## Outward shift of the neighbours and maximum shift of a host atom of tin vacancies in crystals that contain tin

Calculations with r2SCAN in VASP give the outward shift of the neighbours and maximum shift of a host atom of the 8 tin vacancies in crystals that contain tin listed here.

| crystal | crystal structure | defect | mean outward shift of neighbours (Å) | max. shift of a host atom (Å) |
|---|---|---|---|---|
| Cu2ZnSnS4 | I-4 | Sn vacancy, cell of 31 atoms | −0.06 | 0.2 |
| Si3Sn3N8 | C2 | Sn vacancy (site 2 of 2), cell of 27 atoms | −0.08 | 0.2 |
| Li5Sn2 | R-3m | Sn vacancy, cell of 27 atoms | 0.06 | 0.2 |
| Al2SnPbO6 | R3 | Sn vacancy, cell of 39 atoms | 0.22 | 0.4 |
| GeSn | P3m1 | Sn vacancy (site 3 of 3), cell of 23 atoms | −0.47 | 0.6 |
| Si4Ge3Sn | Pmm2 | Sn vacancy, cell of 31 atoms | −0.37 | 0.6 |
| Si2Sn3 | Cm | Sn vacancy (site 3 of 6), cell of 29 atoms | −0.64 | 2.2 |
| Si3Sn | P-6m2 | Sn vacancy, cell of 31 atoms | −0.82 | 2.9 |

Crystals with a larger maximum shift of a host atom tend to have a smaller outward shift of the neighbours. The trend does not hold everywhere. Compared with the Sn vacancy in Cu2ZnSnS4, the Sn vacancy in Al2SnPbO6 has a larger maximum shift of a host atom (0.4 Å against 0.2 Å), but its outward shift of the neighbours is larger (0.22 Å against −0.06 Å). Of the crystals listed, 4 contain silicon. Their mean maximum shift of a host atom is 1.5 Å, while that of the others is 0.3 Å.